### Mean nearest-neighbour distance, formation energy and density for crystals of space group P4/mmm that contain germanium

Calculations with PBE in SIESTA 5.4.2 supplied the mean nearest-neighbour distance, formation energy and density shown here for 9 crystals of space group P4/mmm that contain germanium. Mean atomic mass is not a calculated result but follows from the chemical formula.

| crystal | mean atomic mass (u) | mean nearest-neighbour distance (Å) | formation energy (eV/atom) | density (g/cm³) |
|---|---|---|---|---|
| Mg4GeC | 30.3 | 2.56 | 0.122 | 2.77 |
| AlGeAsSe | 63.4 | 2.73 | −0.209 | 5.06 |
| TiGe2SnO6 | 40.8 | 2.11 | −1.557 | 5.33 |
| ZrHfGe2O6 | 51.1 | 2.23 | −2.145 | 6.07 |
| ZrGeN2 | 48.0 | 2.30 | −0.694 | 6.43 |
| Al3Ni5Ge2 | 52.0 | 2.53 | −0.415 | 6.85 |
| AlNi2Ge | 54.2 | 2.54 | −0.327 | 7.18 |
| Cd7Ge | 107.4 | 3.13 | 0.022 | 8.19 |
| NiRuGe2 | 76.3 | 2.60 | −0.058 | 9.19 |

As a rule, though not always, the entries with a higher density also show a higher mean atomic mass. Consider ZrGeN2 and AlGeAsSe. Although the density of ZrGeN2 is higher (6.43 g/cm³ against 5.06 g/cm³), its mean atomic mass is lower: 48.0 u against 63.4 u.

AlGeAsSe is the less dense of the two even though its atoms are heavier. They take up more room: 20.8 Å³ per atom against 12.4 Å³ for ZrGeN2. Density is mean atomic mass over volume per atom, so the larger volume outweighs the extra mass. Crystals that contain nickel, 3 in all, reach a mean density of 7.74 g/cm³. The remaining ones come to 5.64 g/cm³. Densities calculated with PBE are usually slightly too low, since its volumes are slightly larger than measured.